**Volume per atom and minimum direct gap of crystals that contain oxygen**

The table below lists the volume per atom and minimum direct gap of 17 crystals that contain oxygen, all calculated with r2SCAN+D3(BJ) in VASP 6.6.1.

```
crystal    structure  volume per atom (Å³)  minimum direct gap (eV)
SiO2          P6_222                  13.6                    6.502
BaP2H4O4        Ccce                  12.9                    5.721
Al2O3            R3m                   8.9                    5.170
Li2C2SN2O         Pm                  14.5                    4.834
Mg5ZnO6         P31m                  11.6                    3.723
NbCl3O      P4_2/mnm                  22.6                    2.848
Hg2TeO3         Pma2                  19.6                    2.722
ZnCdH4O4        P2/m                   8.8                    2.608
Cs2O            R-3m                  32.9                    2.075
Ge2CO2         I-4m2                  11.7                    1.967
TiN2O6F2       P-3m1                  10.7                    1.669
SrSnO2          P4mm                  16.8                    1.563
HgO           P3_121                  16.2                    1.553
Cu2SO4          P2/c                  12.5                    1.224
ZnCdSn2O4       Imm2                  16.4                    1.151
ZnCd2SnO4         Pm                  14.7                    1.026
AuHO            Aem2                  12.3                    0.687
```

Of the crystals in the table, SiO2 had the largest minimum direct gap, at 6.502 eV, and AuHO the smallest minimum direct gap, at 0.687 eV. Within this set, knowing the volume per atom of a crystal said little about its minimum direct gap. A nearly equal volume per atom did not mean a similar minimum direct gap: Al2O3 (8.9 Å³) and ZnCdH4O4 (8.8 Å³) gave a minimum direct gap of 5.170 eV and 2.608 eV, respectively.